Calculated elastic constant C13, volume per atom, elastic constant C33 and Poisson's ratio of crystals that contain tantalum

The elastic constant C13, volume per atom, elastic constant C33 and Poisson's ratio given here for 10 crystals that contain tantalum are calculated values, obtained with PET-OMat-S in UPET.

\begin{tabular}{lrrrrr}
\hline
crystal & structure & C13 (GPa) & volume per atom (Å³) & C33 (GPa) & Poisson's ratio \\
\hline
TaWMoP3 & P3m1 & 145.6 & 15.0 & 489.61 & 0.235 \\
TaAlCoRu & P4mm & 148.3 & 14.1 & 301.79 & 0.317 \\
Ta4VN5 & P-6m2 & 157.1 & 10.5 & 754.70 & 0.236 \\
TaTe4 & P4/mcc & 6.8 & 30.0 & 111.77 & 0.342 \\
Zr3Ta3NiGe2 & P-62m & 114.1 & 18.1 & 225.24 & 0.299 \\
TaNbC2 & R-3m & 208.9 & 11.3 & 479.00 & 0.260 \\
Ta2MoC3 & P-3m1 & 232.5 & 11.0 & 480.91 & 0.272 \\
Ti2TaRu4Mo & P4/mmm & 204.6 & 15.1 & 233.90 & 0.388 \\
Ta3Mo2 & I4/mmm & 158.4 & 17.1 & 328.02 & 0.380 \\
TaNbWC3 & P3m1 & 245.9 & 11.0 & 475.61 & 0.285 \\
\hline
\end{tabular}

A higher elastic constant C33 is in general accompanied by a lower Poisson's ratio. An exception is formed by Ta3Mo2 and Zr3Ta3NiGe2: Ta3Mo2 has the higher elastic constant C33 (328.02 GPa against 225.24 GPa), yet its Poisson's ratio is higher (0.380 against 0.299). With 0.388, the Poisson's ratio of Ti2TaRu4Mo is the highest in the table. That of TaWMoP3, 0.235, is the lowest.